Using GPAW at the PBE+D3(BJ) level, I obtained the in-plane Young's modulus and mean nearest-neighbour distance for 12 single layers, as tabulated below.

\begin{tabular}{lrr}
\hline
crystal & in-plane Young's modulus (N/m) & mean nearest-neighbour distance (Å) \\
\hline
In2SeS & 52.52 & 2.5939 \\
Ga2SeS & 74.15 & 2.4202 \\
Ge & 48.72 & 2.3682 \\
MgCl2 & 39.57 & 2.5051 \\
C & 348.42 & 1.4241 \\
Al2TeSe & 63.11 & 2.5507 \\
Si & 70.61 & 2.2469 \\
Ga2TeSe & 62.06 & 2.5186 \\
Al2SeS & 76.29 & 2.3864 \\
Sb & 38.80 & 2.8357 \\
As & 36.94 & 2.4744 \\
CdCl2 & 26.49 & 2.6517 \\
\hline
\end{tabular}

A higher in-plane Young's modulus mostly goes along with a smaller mean nearest-neighbour distance in this set. An exception: In2SeS has a higher in-plane Young's modulus than As (52.52 N/m against 36.94 N/m), yet its mean nearest-neighbour distance of 2.5939 Å is larger than the 2.4744 Å of As. In terms of in-plane Young's modulus, C (348.42 N/m) and CdCl2 (26.49 N/m) mark the two ends of the set.